Crystals of space group P-4m2 that contain phosphorus: volume per atom and density

The table below gives the volume per atom and density of 16 crystals of space group P-4m2 that contain phosphorus, as calculated with PBEsol in VASP. The mean atomic mass is not a result of the calculations. It follows directly from the chemical formula.

```
crystal      volume per atom (Å³)  mean atomic mass (u)  density (g/cm³)
ScAlP2                     22.906                 33.47            2.426
Al3AsP2                    21.252                 36.30            2.836
RbSrInP2                   35.845                 69.97            3.241
RbTiCuP2                   24.625                 51.77            3.491
CsBaInP2                   40.596                 89.40            3.657
AlGa3P4                    20.196                 45.01            3.700
AlInB4As2P4                15.556                 38.23            4.081
ZnGeP2                     19.678                 49.99            4.218
AlSb3P4                    25.299                 64.52            4.235
Li2Zn2AsP                  16.070                 41.76            4.315
GaInP2                     22.627                 61.62            4.522
Ga2AsP                     21.331                 61.34            4.775
Ga2PN                      15.371                 46.11            4.981
In3AsP2                    26.308                 80.22            5.064
In3AgP2Se2                 26.345                 84.03            5.296
Cu2PF                      13.436                 44.27            5.471
```

At the upper end of the range in volume per atom stands CsBaInP2, with 40.596 Å³. At the lower end stands Cu2PF, with 13.436 Å³. Crystals with a larger volume per atom tend, on the whole, to have a higher mean atomic mass as well. An exception is found in ScAlP2 and Ga2PN. The volume per atom of ScAlP2 is larger (22.906 Å³ against 15.371 Å³), but its mean atomic mass, at 33.47 u, is lower than that of Ga2PN, at 46.11 u. A mean volume per atom of 27.880 Å³ is found for the 6 crystals that contain indium, and one of 20.016 Å³ for all other crystals in the table.